## Maximum zone-centre phonon frequency without LO shift and lattice parameter c calculated for crystals of space group Pnnm that contain platinum

The table below lists the maximum zone-centre phonon frequency without LO shift and lattice parameter c of 6 crystals of space group Pnnm that contain platinum, all calculated with PET-OMat-S in UPET.

| crystal | max. phonon at Γ, no LO shift (cm⁻¹) | c (Å) |
|---|---|---|
| PtO2 | 660 | 3.18 |
| Pt2B | 595 | 3.29 |
| PtAs2 | 267 | 3.91 |
| CuPtGe2 | 259 | 4.00 |
| CuPtSn2 | 234 | 4.30 |
| Ag3Pt | 178 | 2.89 |

Of all entries, Ag3Pt has the smallest lattice parameter c at 2.89 Å, whereas CuPtSn2 reaches 4.30 Å, the largest lattice parameter c listed. Within this set, the lattice parameter c does not follow the maximum zone-centre phonon frequency without LO shift in any obvious way.